# Lattice parameter b, mean nearest-neighbour distance and density of crystals of space group Pmc2_1 that contain germanium

This table holds lattice parameter b, mean nearest-neighbour distance and density for 8 crystals of space group Pmc2_1 that contain germanium, all calculated in the unnamed plane-wave code at the r2SCAN+rVV10 level.

| crystal | b (Å) | mean nearest-neighbour distance (Å) | density (g/cm³) |
|---|---|---|---|
| NiPdGe2 | 6.040 | 2.389 | 8.861 |
| NiIrGe2 | 6.002 | 2.383 | 11.481 |
| NiPtGe2 | 5.996 | 2.391 | 11.280 |
| Ge2SeS | 4.494 | 2.455 | 4.752 |
| CoNiGe2 | 5.878 | 2.312 | 8.428 |
| Th2SiGe | 5.925 | 2.920 | 9.428 |
| GeSnSe2 | 4.584 | 2.599 | 5.705 |
| Ni2SiGe | 5.671 | 2.286 | 7.250 |

As a rule, the density is higher in crystals whose lattice parameter b is larger. NiPdGe2 and NiPtGe2 go against this tendency. NiPdGe2 has the larger lattice parameter b (6.040 Å against 5.996 Å), yet its density is lower: 8.861 g/cm³ against 11.280 g/cm³. Mean lattice parameter b: 5.917 Å for the 5 crystals that contain nickel, 5.001 Å for the rest.